**Calculated density of states near the Fermi level and maximum atomic spin moment of crystals that contain iron**

Using SIESTA 5.4.2 with optB88-vdW, the density of states near the Fermi level and maximum atomic spin moment were calculated for 11 crystals that contain iron, and the table below gives the values. Structural relaxation had already been done with PBEsol, and the calculations use those structures.

| crystal | DOS within 0.2 eV of the Fermi level (states/eV per atom) | max. spin moment of an atom (μB) |
|---|---|---|
| Mn3FeTe4 (P-3m1) | 0.75 | 3.5 |
| FeRuBi2O6 (P4/mmm) | 0.46 | 3.3 |
| MnFe2Ni4Pt (Pmm2) | 0.96 | 3.1 |
| Fe2Ni4PtIr (Pmm2) | 1.01 | 2.9 |
| Fe2CoNi4Pt (Pmm2) | 0.68 | 2.9 |
| Fe5Co4Pt (P4/mmm) | 0.78 | 2.8 |
| Fe6NiPt (P4/mmm) | 0.97 | 2.7 |
| Fe3NiN (Pm-3m) | 1.05 | 2.3 |
| FeNi (WC type) | 0.93 | 2.3 |
| Mn2Fe3 (Fmmm) | 1.27 | 2.1 |
| Fe3ReN (Pm-3m) | 1.34 | 1.5 |

With 1.34 states/eV per atom, Fe3ReN shows the highest density of states near the Fermi level of the set, whereas FeRuBi2O6, at 0.46 states/eV per atom, shows the lowest density of states near the Fermi level. In most cases, a crystal with a higher density of states near the Fermi level has a smaller maximum atomic spin moment. For Fe2Ni4PtIr and FeNi the tendency does not hold. With 1.01 states/eV per atom, the density of states near the Fermi level of Fe2Ni4PtIr is higher than the 0.93 states/eV per atom of FeNi, yet its maximum atomic spin moment, 2.9 μB, is larger than 2.3 μB.